## The formation energy, mean nearest-neighbour distance and band gap of crystals that contain gallium

None of the values in this table are measured. The formation energy, mean nearest-neighbour distance and band gap of these 16 crystals that contain gallium come from PBE calculations carried out in VASP. The mean atomic mass follows from the formula of each crystal and was not calculated.

```
crystal      structure  formation energy (eV/atom)  mean nearest-neighbour distance (Å)  mean atomic mass (u)  band gap (eV)
AlGaCd3SnO8         Cm                      -1.610                                2.024                    49          0.640
GaInFe2O6        P-3m1                      -1.358                                2.002                    39          0.000
Y6GaInN8          C2/m                      -1.225                                2.380                    52          0.875
Al4GaN5           C2/m                      -0.970                                2.035                    25          3.253
ScAlGa2N4         P3m1                      -0.944                                1.964                    33          2.354
Al3GaFeNi3        P4mm                      -0.518                                2.494                    48          0.000
ScGaInN3         P-3m1                      -0.497                                2.235                    45          0.929
Al4GaSbAs4         R3m                      -0.369                                2.501                    60          0.167
Ga4As3P           Pmm2                      -0.359                                2.439                    67          0.461
Al3Ga3As5N        Pmm2                      -0.290                                2.381                    57          0.497
Ga3In3Te5Se         Pm                      -0.263                                2.950                   106          0.000
Ga3SbAsP          P3m1                      -0.253                                2.474                    73          0.000
Ga4B3P7             Cm                      -0.251                                2.112                    38          0.646
GaAuSe2           P3m1                      -0.234                                2.515                   106          0.000
GaInBiAs           R3m                      -0.114                                2.617                   117          0.000
Ga2BiSb          I-42d                      -0.074                                2.722                   118          0.000
```

Among the crystals that contain nitrogen, of which there are 5, the band gap averages 1.582 eV. The rest of the table averages 0.174 eV. Here mean atomic mass and band gap tend to go in opposite directions: where the mean atomic mass is higher, the band gap is mostly smaller. Ga4As3P and GaInFe2O6 run against this: Ga4As3P has the higher mean atomic mass (67 u against 39 u), yet its band gap is larger (0.461 eV against 0.000 eV).

These results do not tell us whether each crystal can be made. Some of them exist only as calculations.